### The elastic constant C11, Debye temperature and mean nearest-neighbour distance of crystals of space group Fd-3m, as calculated

The table below gives the elastic constant C11, Debye temperature and mean nearest-neighbour distance of 9 crystals of space group Fd-3m, as calculated with PBEsol in VASP 6.6.1. The mean atomic mass is not a result of the calculations but follows directly from the formula.

```
crystal   C11 (GPa)  elastic Debye temperature (K)  mean nearest-neighbour distance (Å)  mean atomic mass (u)
LiAl             73                            584                                2.741                 16.96
MoO2            161                            338                                2.036                 42.65
Sn3N4           264                            511                                2.123                 58.88
Ge3N4           380                            777                                1.924                 39.13
Lu2Si2O7        456                            661                                1.882                 47.10
Zr3N4           298                            534                                2.124                 47.10
ZrS2             68                            318                                2.551                 51.78
TiS2             83                            383                                2.405                 37.33
Si3N4           537                           1291                                1.807                 20.04
```

Where the elastic constant C11 is higher, the Debye temperature is mostly higher too. This does not hold for MoO2 and LiAl. The elastic constant C11 of MoO2 is higher (161 GPa against 73 GPa), but its Debye temperature is lower, at 338 K against 584 K. When one element is exchanged for heavier members of the same group, as in Si3N4 1291 K, Ge3N4 777 K, Sn3N4 511 K, the Debye temperature falls at each step.